### Calculated mean nearest-neighbour distance, electron affinity and band gap for films with (11-20) faces

The following data cover 14 films with (11-20) faces. For each, the table gives the mean nearest-neighbour distance, electron affinity and band gap, calculated with PBEsol in VASP 6.6.1.

```
crystal            crystal structure    film  mean nearest-neighbour distance (Å)  electron affinity (eV)  band gap (eV)
Al2Ga3P5(11-20)                  R3m   7.7 Å                                2.332                     4.4          1.160
CdS(11-20)                  wurtzite  10.3 Å                                2.484                     4.3          1.731
AlGa2Sb2P(11-20)                P3m1   8.4 Å                                2.497                     4.1          0.727
ZnSnBi2(11-20)                   R3m   4.6 Å                                2.746                     4.1          0.309
Mg2ZnS3(11-20)                 P-3m1   9.1 Å                                2.416                     4.0          0.983
AlGa4Sb5(11-20)                  R3m   4.3 Å                                2.611                     3.9          1.018
Al2Ga2InP5(11-20)                R3m   3.9 Å                                2.312                     3.8          1.930
ZnGaPS(11-20)                    R3m   7.6 Å                                2.298                     3.8          1.927
HgZnTe2(11-20)                  P3m1   6.7 Å                                2.637                     3.8          1.547
ScCuS2(11-20)                   P3m1   7.4 Å                                2.282                     3.6          1.392
SrCuSb(11-20)               P6_3/mmc   6.7 Å                                2.739                     3.6          0.299
Mg4SiGe(11-20)                  R-3m   9.0 Å                                2.700                     3.4          0.435
CaAlCuSb2(11-20)                P3m1   4.4 Å                                2.660                     3.4          1.215
KScO2(11-20)                    R-3m   4.8 Å                                2.207                     1.4          2.250
```

Among these crystals the band gap is largest for KScO2(11-20) and smallest for SrCuSb(11-20), with values of 2.250 eV and 0.299 eV. The band gap and the mean nearest-neighbour distance tend to run in opposite directions here. Where the band gap is larger, the mean nearest-neighbour distance is mostly smaller.

Compare HgZnTe2(11-20) with Mg2ZnS3(11-20): the band gap of HgZnTe2(11-20) is larger (1.547 eV against 0.983 eV), while its mean nearest-neighbour distance is larger (2.637 Å against 2.416 Å). This runs against the tendency. Of the crystals listed, 4 contain antimony. Their mean band gap is 0.815 eV, while that of the others is 1.366 eV.